Calculated values of band gaps follow for 11 crystals of space group P4/mmm. Method: MS2. Program: GPAW 26.7.0. The input structures had already been relaxed using r2SCAN. Note on the mass column: it is taken from the formula and was not calculated.

```
crystal	mean atomic mass (u)	band gap (eV)
TaPt	188	0.00
SnPbTeS	121	0.00
La2Ga8Co	81	0.00
CdSnS2	74	0.00
HfTiN2	64	0.00
K2PtCl4	59	1.91
BaHfAl2O6	47	2.23
SrHfAl2O6	42	2.32
CaHfAl2O6	37	2.37
MgHfAl2O6	35	2.49
Al5GaN6	24	3.11
```

The series MgHfAl2O6 2.49 eV, CaHfAl2O6 2.37 eV, SrHfAl2O6 2.32 eV, BaHfAl2O6 2.23 eV replaces one element by the next one down its group. Each step lowers the band gap. In most cases, a higher mean atomic mass goes with a smaller band gap. Grouped by whether they contain aluminium: mean band gap is 2.50 eV for the 5 that do and 0.32 eV for those that do not.

Not every crystal here is known to be possible to make. Some exist only on paper. Calculations of this kind do not settle that.